# Computed change in volume per atom and maximum gap near the Fermi level for a set of sodium-doped crystals

Calculated change in volume per atom and maximum gap near the Fermi level are given below for 9 sodium-doped crystals. All values were obtained with PBE using GPAW 26.7.0.

| crystal | crystal structure | defect | change in volume (%) | max. gap near the Fermi level (eV) |
|---|---|---|---|---|
| CaMgF4 | P4/mmm | Na-doped, cell of 24 atoms | −0.46 | 6.2 |
| PbF2 | fluorite | Na-doped, cell of 24 atoms | −3.42 | 4.4 |
| CaF2 | fluorite | Na-doped, cell of 24 atoms | 0.80 | 7.0 |
| Ca3SiO5 | R3m | Na-doped, cell of 27 atoms | −0.93 | 3.1 |
| RbKH2 | R-3m | Na-doped, cell of 28 atoms | −2.65 | 3.1 |
| Li5CuCl6 | P3m1 | Na-doped, cell of 36 atoms | 1.97 | 1.7 |
| LiH | rock salt | Na-doped, cell of 54 atoms | 2.86 | 3.1 |
| SrS | rock salt | Na-doped, cell of 32 atoms | −0.45 | 2.7 |
| CaCdF4 | P4/mmm | Na-doped, cell of 24 atoms | 0.35 | 4.7 |

Of the crystals listed, Na-doped CaF2 has the largest maximum gap near the Fermi level (7.0 eV) and Na-doped Li5CuCl6 the smallest (1.7 eV). The maximum gap near the Fermi level shows no obvious dependence on the change in volume per atom across the table. Crystals that contain fluorine, of which there are 4, have a mean maximum gap near the Fermi level of 5.6 eV. The rest average 2.7 eV.